**Data brief on films with (110) faces: work function and mean nearest-neighbour distance**

The table holds calculated work function and mean nearest-neighbour distance for 7 films with (110) faces. All runs used r2SCAN in the unnamed code.

```
crystal       crystal structure    film  work function (eV)  mean nearest-neighbour distance (Å)
In(110)                     bcc   7.9 Å                4.06                                 3.24
YBi(110)              rock salt  13.2 Å                3.83                                 3.11
MgHgS2(110)              P4/mmm  16.3 Å                4.89                                 2.64
Al2CuRu(110)             P4/mmm   8.6 Å                4.81                                 2.53
Zr2CN(110)               P4/mmm  11.5 Å                2.78                                 2.24
ZrTiN2(110)              P4/mmm   4.4 Å                2.47                                 2.12
LaC2(110)                I4/mmm  16.8 Å                2.21                                 1.74
```

The largest work function in the table belongs to MgHgS2(110), at 4.89 eV, and the smallest to LaC2(110), at 2.21 eV. The work function and the mean nearest-neighbour distance tend to rise together in this table. MgHgS2(110) and In(110) do not fit the tendency. With 4.89 eV against 4.06 eV, MgHgS2(110) has the larger work function, while its mean nearest-neighbour distance of 2.64 Å is smaller than the 3.24 Å of In(110).